**Calculated formation energy and band gap, crystals that contain magnesium**

This data set holds 10 crystals that contain magnesium with their formation energy and band gap, all calculated with LDA using SIESTA.

| crystal | structure | formation energy (eV/atom) | band gap (eV) |
|---|---|---|---|
| MgScTe2I | I-4m2 | -0.998 | 0.7 |
| Mg2SeS | F-43m | -1.390 | 2.7 |
| MgZnSi2Sb2As2 | C2 | -0.041 | 0.4 |
| MgCuPCl | R3m | -0.753 | 0.0 |
| MgSnPb4Se4S2 | P2/m | -0.711 | 0.0 |
| MgGe2O4 | Imma | -2.060 | 1.0 |
| MgZnSe2 | R-3m | -0.859 | 0.4 |
| MgCd2Se3 | P3m1 | -0.732 | 1.0 |
| MgBe3O4 | Pm | -2.937 | 5.6 |
| MgZn2CdSn2O8 | C2/m | -1.884 | 0.5 |

Of all entries, MgZnSi2Sb2As2 had the highest formation energy, at -0.041 eV/atom, and MgBe3O4 the lowest, at -2.937 eV/atom. Where the formation energy was higher, the band gap was mostly smaller. An example that did not follow was MgCd2Se3 against MgZn2CdSn2O8. The formation energy was -0.732 eV/atom for MgCd2Se3 and -1.884 eV/atom for MgZn2CdSn2O8, yet the band gap of MgCd2Se3 (1.0 eV) was larger than that of MgZn2CdSn2O8 (0.5 eV).

Measured band gaps are usually larger than those calculated with LDA. Some of the crystals listed here exist only on paper. The calculations did not establish whether each of them can be made.